**Crystals that contain niobium: transverse speed of sound, volume per atom, longitudinal speed of sound and Poisson's ratio**

The table lists the transverse speed of sound, volume per atom, longitudinal speed of sound and Poisson's ratio of 11 crystals that contain niobium. All values were calculated with PET-OMat-S in UPET.

```
crystal         structure  transverse speed of sound (km/s)  volume per atom (Å³)  longitudinal speed of sound (km/s)  Poisson's ratio
Ti3Nb3SnSb             R3                               2.2                 18.39                                4.87             0.37
Ta5NbPtIr            Pmm2                               2.4                 17.37                                4.58             0.30
Nb2VRe               P2/m                               2.4                 16.16                                5.30             0.36
TaNb3Ge4Bi2Sb2       I4mm                               2.6                 20.13                                4.62             0.26
TiTaNb2O8              Cm                               3.1                 13.63                                6.47             0.35
ZrNb3N4              R-3m                               3.4                 11.30                                7.01             0.35
Ta2NbCrP4          Pmn2_1                               3.4                 15.23                                6.07             0.26
Hf3NbC4              R-3m                               3.9                 12.22                                6.43             0.21
TaNb5P6              Amm2                               4.1                 16.15                                6.98             0.24
TaNb2V3N6             P-6                               4.4                 10.66                                7.98             0.28
ScNbC2               R-3m                               5.3                 11.89                                8.78             0.21
```

In most pairs of crystals, the one with the higher transverse speed of sound has the lower Poisson's ratio. An exception appears with ZrNb3N4 and TaNb3Ge4Bi2Sb2. With 3.4 km/s, ZrNb3N4 has the higher transverse speed of sound, while TaNb3Ge4Bi2Sb2 has 2.6 km/s. The Poisson's ratio of ZrNb3N4, 0.35, is higher than the 0.26 of TaNb3Ge4Bi2Sb2. The tendency also fails for TaNb2V3N6 relative to Hf3NbC4. Here TaNb2V3N6 is the crystal with the higher transverse speed of sound, 4.4 km/s as opposed to 3.9 km/s. Its Poisson's ratio, however, is higher than that of Hf3NbC4, with 0.28 as opposed to 0.21.